Data brief: density, band gap and volume per atom of crystals of space group P312

Using PBE in GPAW, the density, band gap and volume per atom were calculated for 11 crystals of space group P312, and the results are tabulated below.

```
crystal    density (g/cm³)  band gap (eV)  volume per atom (Å³)
Ti6VW3Si6            7.274          0.000                15.097
Cd2BiAsS6            4.526          0.238                25.724
NbPbAsO6             6.151          1.218                14.129
BaMoGeO6             4.956          1.648                14.961
LaTiBiO6             6.184          1.765                14.671
CaMoGeO6             4.407          1.868                12.755
BaNbAsO6             4.881          2.038                15.164
CaNbAsO6             4.345          2.303                12.905
LiZnAlF6             3.722          5.556                10.573
SrLiAlF6             3.262          7.263                13.322
CaLiAlF6             2.851          7.591                12.165
```

The highest density belongs to Ti6VW3Si6 and the lowest density to CaLiAlF6. Where the band gap is larger, the density is mostly lower.

Compare LaTiBiO6 with Cd2BiAsS6: the band gap is 1.765 eV against 0.238 eV, so larger for LaTiBiO6, while the density of LaTiBiO6 is higher, 6.184 g/cm³ against 4.526 g/cm³. Of the entries, 3 contain fluorine. Their mean density is 3.278 g/cm³, compared with 5.341 g/cm³ for the others.